### Crystals that contain oxygen, band gaps from calculation

Listed are 8 crystals that contain oxygen with their band gaps, as calculated with revPBE in FLEUR MaX-R8.1. Before these calculations, the structures were relaxed with PBEsol. Unlike the other quantities, the mean atomic mass is taken from the formula rather than calculated.

| crystal | structure | band gap (eV) | mean atomic mass (u) |
|---|---|---|---|
| TiO2 | rutile | 1.91 | 27 |
| ZnIn2O4 | spinel | 1.44 | 51 |
| LaScO3 | P6_3/mmc | 3.36 | 46 |
| InCuO2 | P6_3/mmc | 0.41 | 53 |
| ZnO | rock salt | 0.99 | 41 |
| Y2AlGaO6 | R-3 | 5.07 | 37 |
| ScTi3O4 | Cmmm | 0.00 | 32 |
| BaSb2O6 | P-31m | 3.23 | 53 |

ScTi3O4 has the smallest band gap (0.00 eV), and Y2AlGaO6 the largest (5.07 eV). The table shows no clear relation between band gap and mean atomic mass.

As a rule, revPBE yields band gaps that are smaller than measured ones.